Values of density of states near the Fermi level and entropy at 298 K across crystals of three elements

Using VASP 6.6.1 at the PBEsol level, we calculated the density of states near the Fermi level and entropy at 298 K of 9 crystals of three elements. The table summarizes the results.

\begin{tabular}{lrr}
\hline
crystal & DOS within 0.2 eV of the Fermi level (states/eV per atom) & entropy at 298 K (J/(K·mol of atoms)) \\
\hline
Li2AlPt (F-43m) & 0.3 & 24.9 \\
Li2CuGe (F-43m) & 0.3 & 26.1 \\
NaAlSi (P4/nmm) & 0.1 & 28.2 \\
SrRu2P2 (I4/mmm) & 0.3 & 28.3 \\
Al2CuAg (R3m) & 0.3 & 33.0 \\
LiHfPd2 (Heusler) & 0.6 & 37.6 \\
TiTaNb2 (Heusler) & 1.8 & 38.9 \\
SrCd2Sb2 (P-3m1) & 0.0 & 47.9 \\
GeSnPb2 (P-4m2) & 0.2 & 49.5 \\
\hline
\end{tabular}

The highest entropy at 298 K belongs to GeSnPb2 (49.5 J/(K·mol of atoms)), the lowest to Li2AlPt (24.9 J/(K·mol of atoms)). Across these crystals, the entropy at 298 K does not follow the density of states near the Fermi level in any evident way. A mean entropy at 298 K of 28.7 J/(K·mol of atoms) is found for the 3 crystals that contain aluminium, against 38.0 J/(K·mol of atoms) for all others.